## Density of states near the Fermi level, distance to the site's neighbours and change in volume per atom of point defects in crystals that contain niobium from calculation

Using VASP, we computed the density of states near the Fermi level, distance to the site's neighbours and change in volume per atom of 9 point defects in crystals that contain niobium at the PBE level. The results are listed in the table.

```
crystal	crystal structure	defect	DOS within 0.4 eV of the Fermi level (states/eV per atom)	mean distance to neighbours (Å)	change in volume (%)
TiNbAlC	P-3m1	12.5% Zr	0.36	2.25	1.0
NbCo2	I4_1/amd	25% Mn, −1% biaxial strain in the (001) plane	1.30	2.37	1.1
NbVW2	P2/m	25% Re	0.64	2.73	-1.2
Ta2NbC3	Immm	W-doped, cell of 30 atoms	0.35	2.23	-0.5
NbC	rock salt	12.5% N	0.34	2.31	-0.2
TiTaNbC3	P3m1	Mo-doped, cell of 24 atoms	0.35	2.22	-0.7
Nb	bcc	Zr-doped, cell of 32 atoms	1.42	2.92	0.7
TiNbIr2O8	Cmmm	F-doped, cell of 24 atoms	0.30	2.13	1.1
Ta2NbMo4	Fmm2	12.5% W	0.68	2.97	0.1
```

- With a distance to the site's neighbours of 2.97 Å, Ta2NbMo4 with 12.5% W stands at the upper end of the range, while F-doped TiNbIr2O8, at 2.13 Å, marks the lower end.
- For the majority of entries, a crystal whose distance to the site's neighbours is larger than that of another also has a higher density of states near the Fermi level.
- For NbC with 12.5% N and W-doped Ta2NbC3 the trend is reversed: NbC with 12.5% N has the larger distance to the site's neighbours of the two (2.31 Å against 2.23 Å), while its density of states near the Fermi level is lower (0.34 states/eV per atom against 0.35 states/eV per atom).
- The 3 crystals that contain titanium have a mean distance to the site's neighbours of 2.20 Å, compared with 2.59 Å for the remaining crystals.